This table collects PBEsol results for the density, formation energy, lattice parameter a and Fermi velocity of 8 crystals of space group Pmm2 that contain iridium. I performed the calculations with Quantum ESPRESSO.

| crystal | density (g/cm³) | formation energy (eV/atom) | a (Å) | mean Fermi velocity (×10⁵ m/s) |
|---|---|---|---|---|
| Co3Ir | 13.4 | 0.0247 | 2.5754 | 2.886 |
| Ni3Ir | 13.3 | 0.0498 | 2.5771 | 1.943 |
| NiIrRu2 | 14.6 | 0.0566 | 2.6840 | 3.108 |
| IrRu3 | 15.3 | −0.0467 | 2.6985 | 5.948 |
| Ir2RuW | 19.6 | −0.2591 | 2.7362 | 5.008 |
| NiIrSi2 | 10.3 | −0.5819 | 2.9032 | 5.414 |
| PdIrSi2 | 10.8 | −0.5934 | 3.0088 | 5.614 |
| PtIrSi2 | 13.2 | −0.6281 | 3.3027 | 5.031 |

I find the largest lattice parameter a for PtIrSi2 and the smallest for Co3Ir, at 3.3027 Å and 2.5754 Å respectively. Crystals with a higher formation energy tend to have a smaller lattice parameter a. Compare NiIrRu2 and Co3Ir. The formation energy of NiIrRu2 is higher (0.0566 eV/atom against 0.0247 eV/atom), but its lattice parameter a is larger (2.6840 Å against 2.5754 Å), contrary to the tendency. The lattice parameter a increases monotonically in the series NiIrSi2 2.9032 Å, PdIrSi2 3.0088 Å, PtIrSi2 3.3027 Å. Averaged over the 3 crystals that contain silicon, the lattice parameter a is 3.0716 Å. The remaining crystals average 2.6542 Å.